**Shear modulus, maximum zone-centre phonon frequency without LO shift and density of crystals that contain lead**

This table contains 13 crystals that contain lead together with their shear modulus, maximum zone-centre phonon frequency without LO shift and density, each calculated with PBE as implemented in VASP 6.6.1. Volumes calculated with PBE tend to exceed measured values slightly, so the densities are slightly underestimated.

\begin{tabular}{lrrr}
\hline
crystal & shear modulus (GPa) & max. phonon at Γ, no LO shift (cm⁻¹) & density (g/cm³) \\
\hline
TlPbI3 (cubic perovskite) & 5.3 & 71 & 5.1 \\
SnPb3Se2S2 (Pmmm) & 28.7 & 188 & 7.1 \\
SnPb2SeS2 (P3m1) & 21.8 & 220 & 6.8 \\
SnPb2SeS2 (Cm) & 22.5 & 224 & 6.8 \\
Cs2SnPbCl6 (P4/mmm) & 9.6 & 226 & 3.6 \\
PtPb3S8 (R-3m) & 18.2 & 322 & 5.7 \\
Zn3Sn2PbP6 (P-4m2) & 36.9 & 339 & 4.8 \\
Fe2SnPbO6 (R3) & 44.1 & 586 & 7.2 \\
PbSb2O6 (P-31m) & 43.4 & 621 & 6.6 \\
ZrHfPb2O6 (Cm) & 56.7 & 696 & 8.7 \\
HfTiPb2O6 (P4mm) & 44.2 & 747 & 8.8 \\
Si3Pb2C5 (C2) & 119.9 & 794 & 7.0 \\
Si5PbN8 (R-3m) & 179.5 & 856 & 5.7 \\
\hline
\end{tabular}

A higher shear modulus is mostly accompanied by a higher maximum zone-centre phonon frequency without LO shift in this table. One deviation concerns SnPb3Se2S2 and Cs2SnPbCl6: with 28.7 GPa against 9.6 GPa, SnPb3Se2S2 has the higher shear modulus, yet its maximum zone-centre phonon frequency without LO shift, 188 cm⁻¹, is lower than the 226 cm⁻¹ of Cs2SnPbCl6. Among the listed crystals, the shear modulus is highest for Si5PbN8 (179.5 GPa) and lowest for TlPbI3 (5.3 GPa).